# Table of volume per atom and band gap: crystals with the spinel structure that contain oxygen

This table holds calculated volume per atom and band gap for 10 crystals with the spinel structure that contain oxygen. The method is PBE, and the program is SIESTA.

```json
[
  {"crystal": "Zn2SnO4", "volume per atom (Å³)": 12.1, "band gap (eV)": 0.402},
  {"crystal": "Na2MoO4", "volume per atom (Å³)": 14.0, "band gap (eV)": 4.170},
  {"crystal": "V2AlO4", "volume per atom (Å³)": 9.9, "band gap (eV)": 0.000},
  {"crystal": "Rb2MoO4", "volume per atom (Å³)": 20.4, "band gap (eV)": 4.285},
  {"crystal": "K2MoO4", "volume per atom (Å³)": 18.2, "band gap (eV)": 4.307},
  {"crystal": "MgTi2O4", "volume per atom (Å³)": 11.1, "band gap (eV)": 0.000},
  {"crystal": "ZnIn2O4", "volume per atom (Å³)": 13.4, "band gap (eV)": 1.122},
  {"crystal": "Mg2SnO4", "volume per atom (Å³)": 11.9, "band gap (eV)": 1.728},
  {"crystal": "Na2WO4", "volume per atom (Å³)": 14.2, "band gap (eV)": 4.925},
  {"crystal": "ZnRh2O4", "volume per atom (Å³)": 11.5, "band gap (eV)": 0.858}
]
```

Of all entries, Rb2MoO4 has the largest volume per atom (20.4 Å³) and V2AlO4 the smallest (9.9 Å³). A larger volume per atom tends to go with a larger band gap. Compare Rb2MoO4 with Na2WO4. With 20.4 Å³, Rb2MoO4 has the larger volume per atom (against 14.2 Å³), yet its band gap of 4.285 eV is smaller than the 4.925 eV of Na2WO4. For the 3 crystals that contain molybdenum, the mean volume per atom comes to 17.5 Å³. The remaining crystals give 12.0 Å³.